Computed densities of crystals of space group Pm that contain germanium

The following table collects the calculated densities of 12 crystals of space group Pm that contain germanium. The calculations were carried out in VASP 6.6.1 at the PBEsol level. The mean atomic mass is determined by the formula alone and requires no calculation. Not all of these crystals are necessarily accessible in practice. Calculations of this kind do not settle the question, and some of the crystals exist only on paper.

\begin{tabular}{lrr}
\hline
crystal & density (g/cm³) & mean atomic mass (u) \\
\hline
Si4Ge3Sn & 4.139 & 56 \\
SiGe2Sn & 4.938 & 73 \\
SiGe4SnN8 & 5.124 & 39 \\
SiGe5SnC5 & 5.678 & 48 \\
TaSi3Ge2C2 & 5.872 & 54 \\
SiGeSn2O8 & 6.218 & 39 \\
TaV3Si3Ge & 7.338 & 61 \\
Zn3Ni3Ge2 & 8.602 & 65 \\
Ni2PdIrSi2Ge2 & 9.282 & 77 \\
Pd5Pt3Si7Ge & 9.695 & 87 \\
PdIrSiGe & 11.071 & 100 \\
CoNiPt2Ge4 & 11.417 & 100 \\
\hline
\end{tabular}

Of all crystals listed, CoNiPt2Ge4 has the highest density (11.417 g/cm³) and Si4Ge3Sn the lowest (4.139 g/cm³). The mean atomic mass and the density tend to rise together across the table. A counterexample is provided by SiGe2Sn and SiGeSn2O8. The mean atomic mass is 73 u for SiGe2Sn and 39 u for SiGeSn2O8, so that of SiGe2Sn is higher. The density is 4.938 g/cm³ for SiGe2Sn and 6.218 g/cm³ for SiGeSn2O8, so that of SiGe2Sn is lower. Although the atoms of SiGe2Sn are heavier, it is the less dense of the two, because they occupy more room: 24.552 Å³ per atom, against 10.373 Å³ for SiGeSn2O8. Density being mean atomic mass divided by volume per atom, this accounts for the difference completely. The mean density is 5.219 g/cm³ over the 5 crystals that contain tin and 9.040 g/cm³ over the remaining ones.